Calculated maximum zone-centre phonon frequency without LO shift and mean nearest-neighbour distance for crystals of space group Cmcm that contain oxygen

The table lists the maximum zone-centre phonon frequency without LO shift and mean nearest-neighbour distance of 10 crystals of space group Cmcm that contain oxygen, all calculated with PET-OMAD-S in UPET.

| crystal | max. phonon at Γ, no LO shift (cm⁻¹) | mean nearest-neighbour distance (Å) |
|---|---|---|
| SrBiIO2 | 507.79 | 2.53 |
| LiTaO3 | 883.21 | 1.90 |
| ScVO4 | 920.89 | 1.77 |
| VInO4 | 922.08 | 1.78 |
| VGaO4 | 941.79 | 1.75 |
| Li2CrO4 | 953.10 | 1.75 |
| VAlO4 | 970.55 | 1.74 |
| Ag2SiO3 | 1063.63 | 1.81 |
| CdSO4 | 1192.75 | 1.61 |
| MgSO4 | 1243.13 | 1.57 |

Crystals with a larger mean nearest-neighbour distance tend to have a lower maximum zone-centre phonon frequency without LO shift. Ag2SiO3 and VGaO4 provide a counterexample. The mean nearest-neighbour distance of Ag2SiO3 is larger (1.81 Å against 1.75 Å), but the maximum zone-centre phonon frequency without LO shift of Ag2SiO3 is higher (1063.63 cm⁻¹ against 941.79 cm⁻¹). The mean nearest-neighbour distance rises step by step along VAlO4 1.74 Å, VGaO4 1.75 Å, VInO4 1.78 Å, where one element is replaced by the next one down its group.